### Calculation results for films with (100) faces, work function and density of states near the Fermi level

The table covers 14 films with (100) faces. Its columns give the work function and density of states near the Fermi level. Every value comes from a calculation with r2SCAN in the unnamed code. Before these calculations, the structures had been relaxed with PBEsol.

| crystal | crystal structure | film | work function (eV) | DOS within 0.2 eV of the Fermi level (states/eV per atom) |
|---|---|---|---|---|
| VIr3(100) | I4/mmm | 9.5 Å | 5.01 | 1.0 |
| TiMo(100) | Cmmm | 6.3 Å | 3.61 | 1.4 |
| Mn5Fe3Ru2B10(100) | – | 7 Å, Ru at the surface | 4.76 | 0.4 |
| TiW2(100) | Fmmm | 7.8 Å | 4.01 | 0.8 |
| ZrHfN(100) | Pmn2_1 | 8.1 Å | 3.17 | 0.7 |
| Rb2AgPdF6(100) | I4/mmm | 12.2 Å | 5.40 | 0.4 |
| Hf3Ge2(100) | P4/mbm | 3.5 Å | 3.94 | 1.2 |
| AlB2PN2(100) | Imm2 | 7.7 Å | 4.48 | 0.1 |
| La3Sc(100) | Imm2 | 3.6 Å | 2.63 | 2.4 |
| CuAuSn8(100) | C222 | 12.9 Å | 4.33 | 0.4 |
| CoAgSn2(100) | Pmn2_1 | 3.9 Å | 4.03 | 0.7 |
| TaNb3N4(100) | Imm2 | 7.4 Å | 3.99 | 0.4 |
| ZrPtSi2(100) | Pmn2_1 | 8.1 Å | 4.15 | 0.3 |
| LiSc(100) | P4/nmm | 9.6 Å | 3.11 | 1.2 |

For Rb2AgPdF6(100), the work function is 5.40 eV. No other crystal here reaches that. At the other end stands La3Sc(100), with 2.63 eV. Where the work function is larger, the density of states near the Fermi level is mostly lower. Check VIr3(100) and TaNb3N4(100) for yourself. VIr3(100) has the larger work function (5.01 eV, against 3.99 eV for TaNb3N4(100)), yet its density of states near the Fermi level (1.0 states/eV per atom) is higher than that of TaNb3N4(100) (0.4 states/eV per atom).